**Calculated mean nearest-neighbour distance and density of crystals of space group P3m1**

For this report I calculated the mean nearest-neighbour distance and density of 15 crystals of space group P3m1 with LDA, using CP2K, and the results are collected in the table. I did not calculate the mean atomic mass, since it can be worked out from the chemical formula alone.

```
crystal,mean nearest-neighbour distance (Å),density (g/cm³),mean atomic mass (u)
ZrTiS4,2.459,3.77,45
Si3Ge5,2.372,4.45,56
Si2Ge3Sn,2.403,4.80,65
AlGaAsN,2.074,4.89,46
Si2SnC3,1.898,4.97,35
GaIn2Se2S2,2.476,5.03,74
AlInB2N4,1.663,5.04,27
Cd4SeS3,2.526,5.15,78
Mo2Sn2SeS7,2.496,5.31,61
In4SbAs3,2.641,5.74,101
MgCdHgSe3,2.595,5.84,96
Ga2Tl2Se3S,2.542,6.62,102
VGe2SbTe5,2.833,6.65,106
HgPbS2,2.579,6.88,118
Hg2TeSe,2.677,8.14,152
```

There is a rough trend in the table. The crystals with a larger mean nearest-neighbour distance usually also have a higher mean atomic mass. For ZrTiS4 and Si3Ge5, the relation is reversed. The mean nearest-neighbour distance of ZrTiS4 is larger (2.459 Å against 2.372 Å), but its mean atomic mass is lower (45 u against 56 u). A further exception in my data is In4SbAs3 compared with HgPbS2. Although the mean nearest-neighbour distance of In4SbAs3 is larger (2.641 Å, against 2.579 Å for HgPbS2), its mean atomic mass is lower, at 101 u compared with 118 u. Although the mean nearest-neighbour distance of In4SbAs3 (2.641 Å) hardly differs from that of Hg2TeSe (2.677 Å), the mean atomic mass is 101 u in one case and 152 u in the other. At the top of the range for mean nearest-neighbour distance is VGe2SbTe5 with 2.833 Å, and at the bottom is AlInB2N4 with 1.663 Å.

The volumes in this report come from LDA, which usually gives slightly smaller values than measurements, and therefore slightly higher densities.